### Computed mean nearest-neighbour distance and density for crystals of space group Cmmm that contain oxygen

For 19 crystals of space group Cmmm that contain oxygen, the mean nearest-neighbour distance and density given here were obtained from SevenNet-0 calculations carried out with SevenNet. The mean atomic mass needs no calculation of the crystal and is obtained from the formula alone.

```
crystal     mean nearest-neighbour distance (Å)  mean atomic mass (u)  density (g/cm³)
La4TeSO4                                   2.60                 77.93            6.066
ZnPt3O6                                    2.04                 74.66           10.590
ZrSn2Pb3O9                                 2.19                 72.95            8.426
Hf3NbO8                                    2.19                 63.03            9.634
Cs3TaNb2O9                                 2.25                 60.63            6.999
Sr2Cl2O                                    2.72                 52.43            3.553
BaSrZr2O6                                  2.25                 50.34            5.587
HfTiO4                                     2.00                 48.39            6.857
NbSnO4                                     2.07                 45.94            6.117
Nb3MoO8                                    2.05                 41.89            5.598
BaSr2Ti3O9                                 2.14                 40.01            5.291
VSnO4                                      1.98                 38.94            5.654
ZrGe3O8                                    1.94                 36.43            5.673
NbFeO4                                     2.01                 35.46            5.074
NbPO4                                      1.78                 31.31            5.337
TiNbV2O8                                   1.98                 30.89            4.654
MgZnO2                                     1.97                 30.42            3.919
Si3SnO8                                    1.82                 27.58            5.036
MnSiO4                                     1.82                 24.50            4.595
```

There is a general tendency for the density to be higher in crystals whose mean atomic mass is higher. Sr2Cl2O and ZrGe3O8 go against this: Sr2Cl2O has the higher mean atomic mass of the two (52.43 u against 36.43 u), yet its density is lower (3.553 g/cm³ against 5.673 g/cm³). The atoms of Sr2Cl2O take up more room than those of ZrGe3O8, 24.501 Å³ per atom compared with 10.662 Å³, and this is why Sr2Cl2O is the less dense crystal although its atoms are heavier. Density is simply mean atomic mass divided by volume per atom. Among the entries, ZnPt3O6 has the highest density at 10.590 g/cm³, while Sr2Cl2O has the lowest, at 3.553 g/cm³.